For 15 crystals with the wurtzite structure, the table gives the lattice parameter a and Young's modulus. The calculations used PBE as implemented in Quantum ESPRESSO 7.5.

```
crystal  a (Å)  Young's modulus (GPa)
BeO       2.71                    371
GaN       3.22                    260
ZnO       3.28                    110
BeS       3.44                    159
BeSe      3.65                    128
GaP       3.88                    124
ZnSe      4.04                     69
MgS       4.05                     52
GaAs      4.06                     98
LiBr      4.19                     19
GaSb      4.37                     69
CdSe      4.39                     39
GeSn      4.39                     70
HgSe      4.43                     36
CdTe      4.68                     35
```

The lattice parameter a tends to fall as the Young's modulus rises. For GeSn and MgS the order is not as expected. GeSn has a higher Young's modulus (70 GPa against 52 GPa) and a larger lattice parameter a (4.39 Å against 4.05 Å). CdSe and LiBr are also an exception. CdSe has the higher Young's modulus (39 GPa against 19 GPa), yet its lattice parameter a is larger (4.39 Å against 4.19 Å). Crystals that contain beryllium (3 of them) have a mean lattice parameter a of 3.27 Å, compared with 4.08 Å for the others. The lattice parameter a is largest for CdTe and smallest for BeO.